# Crystals of space group P2_1/c: band gap, mean nearest-neighbour distance and formation energy

Each row of the table is one of 15 crystals of space group P2_1/c, and the columns give its band gap, mean nearest-neighbour distance and formation energy. The numbers were calculated in VASP with PBE.

| crystal | band gap (eV) | mean nearest-neighbour distance (Å) | formation energy (eV/atom) |
|---|---|---|---|
| La2MgTiO6 | 3.2 | 2.08 | -3.293 |
| MgGeN2 | 2.3 | 1.92 | -0.525 |
| ZnP2 | 0.7 | 2.26 | -0.262 |
| CuBr2 | 0.0 | 2.44 | -0.323 |
| Al9Ir2 | 0.0 | 2.54 | -0.524 |
| Ca2VInO6 | 0.0 | 2.02 | -2.386 |
| HfNbO4 | 0.0 | 2.06 | -2.985 |
| FeTeS | 0.0 | 2.39 | -0.078 |
| CdCoSb4 | 0.0 | 2.60 | 0.022 |
| CdNiSb4 | 0.0 | 2.63 | -0.007 |
| PdBi | 0.0 | 2.89 | -0.294 |
| CuAgS2 | 0.0 | 2.32 | -0.056 |
| CoAgP4 | 0.0 | 2.24 | -0.108 |
| CoAgAs4 | 0.0 | 2.40 | -0.021 |
| CoAgSb4 | 0.0 | 2.56 | 0.000 |

As a rule, the mean nearest-neighbour distance is larger where the formation energy is higher. This is a tendency, not a strict law. Compare CoAgAs4 with PdBi. Although CoAgAs4 has the higher formation energy (-0.021 eV/atom, against -0.294 eV/atom), its mean nearest-neighbour distance of 2.40 Å is smaller than the 2.89 Å of PdBi. Compare CuAgS2 with Al9Ir2 as well: CuAgS2 has the higher formation energy of the two, -0.056 eV/atom against -0.524 eV/atom, and still its mean nearest-neighbour distance, 2.32 Å, is smaller than the 2.54 Å found for Al9Ir2. The largest mean nearest-neighbour distance here is that of PdBi, 2.89 Å, and the smallest is that of MgGeN2, 1.92 Å.